For 14 crystals of 5 elements we tabulate the band gaps. These are computed results, obtained with HSE03 using VASP 6.6.1. We take the structures as relaxed with r2SCAN, a separate method from the one behind the tabulated values. We include the mean atomic mass for comparison, but it is derived from the formula rather than from the calculations.

```
crystal	structure	mean atomic mass (u)	band gap (eV)
ZrWSn2Se4S4	C2/m	79.72	0.0
Mg2Ge2Te3SeS2	Cm	71.98	0.2
Mg2ZnCdTe2O2	Pm	64.20	0.3
ZnCd4HgSe5S	P1	95.21	1.2
BaSrHfTiO6	P4/mmm	54.73	2.9
AlInAg2W4O16	P2	56.20	3.1
KLaHfTiO6	F-43m	50.04	3.6
ScAl6Ga4InN12	P1	32.03	3.7
KLaZrTiO6	I-4	41.31	3.9
Ba4Hf2TiSnO12	I4/mmm	63.24	4.2
BaSrZrHfO6	P4/mmm	59.07	4.6
SrMgZrSnO6	I-4	41.79	4.7
Sr2CaMgC4O12	Pm	23.98	6.2
KBe2BO3F2	R-3c	17.10	7.9
```

The band gap ranges from 0.0 eV for ZrWSn2Se4S4 up to 7.9 eV for KBe2BO3F2. There is a tendency, rather than a strict rule, for a larger band gap to accompany a lower mean atomic mass. Compare Ba4Hf2TiSnO12 with BaSrHfTiO6. The band gap is 4.2 eV for Ba4Hf2TiSnO12 and 2.9 eV for BaSrHfTiO6, so Ba4Hf2TiSnO12 has the larger band gap, but its mean atomic mass is higher: 63.24 u against 54.73 u. Averaged over the 3 crystals that contain selenium, the band gap is 0.5 eV. For the remaining crystals it is 4.1 eV.